# Formation energy and mean nearest-neighbour distance for a set of crystals of space group Imma

Below are 17 crystals of space group Imma. Their formation energy and mean nearest-neighbour distance come from PET-OMAD-S calculations run in UPET 0.3.1. The mean atomic mass is not a calculated result. It follows directly from the formula.

```
crystal	formation energy (eV/atom)	mean nearest-neighbour distance (Å)	mean atomic mass (u)
ZrSi2N4	-1.005	1.869	29
ScGaN2	-1.087	2.147	36
Ti4SiC	-0.312	2.186	39
Zr2CN	-1.516	2.300	52
ScTaC2	-0.740	2.222	62
MgCuAg	-0.092	2.669	65
Zr4SiC	-0.424	2.349	67
AlIn	0.168	3.024	71
WSnS4	-0.472	2.427	72
TiSnSe4	-0.690	2.582	80
HfWC2	-0.465	2.212	97
BaIn2	-0.524	3.150	122
Hf4SiC	-0.377	2.329	126
Tl2BrCl	-0.916	3.197	131
WSnTe4	0.025	2.761	135
TiTaW	0.004	2.749	138
HgPtPb	-0.073	2.810	201
```

The mean nearest-neighbour distance is largest for Tl2BrCl (3.197 Å) and smallest for ZrSi2N4 (1.869 Å). The mean atomic mass and the mean nearest-neighbour distance tend to go together. A higher mean atomic mass usually comes with a larger mean nearest-neighbour distance.

One case against the tendency: HfWC2 has a mean atomic mass of 97 u and MgCuAg one of 65 u, but the mean nearest-neighbour distance of HfWC2 (2.212 Å) is smaller than that of MgCuAg (2.669 Å). The tendency also breaks for Hf4SiC and AlIn. The mean atomic mass is higher for Hf4SiC (126 u) than for AlIn (71 u), yet the mean nearest-neighbour distance is smaller for Hf4SiC (2.329 Å) than for AlIn (3.024 Å). Down the group, the mean nearest-neighbour distance goes up at some steps and down at others: Ti4SiC 2.186 Å, Zr4SiC 2.349 Å, Hf4SiC 2.329 Å.